### Films with (010) faces that contain iridium compared by work function and density of states near the Fermi level

With PBE in VASP 6.6.1, we calculate the work function and density of states near the Fermi level of 9 films with (010) faces that contain iridium and list them below. The calculations start from crystal structures that PBEsol has already relaxed.

| crystal | crystal structure | film | work function (eV) | DOS within 0.2 eV of the Fermi level (states/eV per atom) |
|---|---|---|---|---|
| PtIr(010) | Pmmn | 9.6 Å | 5.59 | 1.52 |
| PtIr3(010) | Pmmn | 7.7 Å | 5.58 | 1.36 |
| AlCo2Ir(010) | Immm | 6.1 Å | 4.86 | 0.98 |
| IrWO4(010) | Cmmm | 6.7 Å | 5.51 | 0.81 |
| TiIrSi2(010) | P2_1/m | 8.0 Å | 4.77 | 0.62 |
| NiIrGe2(010) | P2_1/m | 5.4 Å | 4.69 | 0.48 |
| PtIrSi2(010) | P2_1/m | 7.1 Å | 4.87 | 0.45 |
| CoNi2IrSi4(010) | – | 12 Å, Ir at the surface | 4.56 | 0.44 |
| Al4Cu5Ir(010) | C2/m | 8.0 Å | 4.66 | 0.43 |

On the whole, the crystals with the larger work function also have the higher density of states near the Fermi level. PtIrSi2(010) and TiIrSi2(010) break the tendency. The work function is larger for PtIrSi2(010) (4.87 eV, against 4.77 eV), while the density of states near the Fermi level is lower for PtIrSi2(010) (0.45 states/eV per atom, against 0.62 states/eV per atom). The work function is largest for PtIr(010) and smallest for CoNi2IrSi4(010): 5.59 eV against 4.56 eV.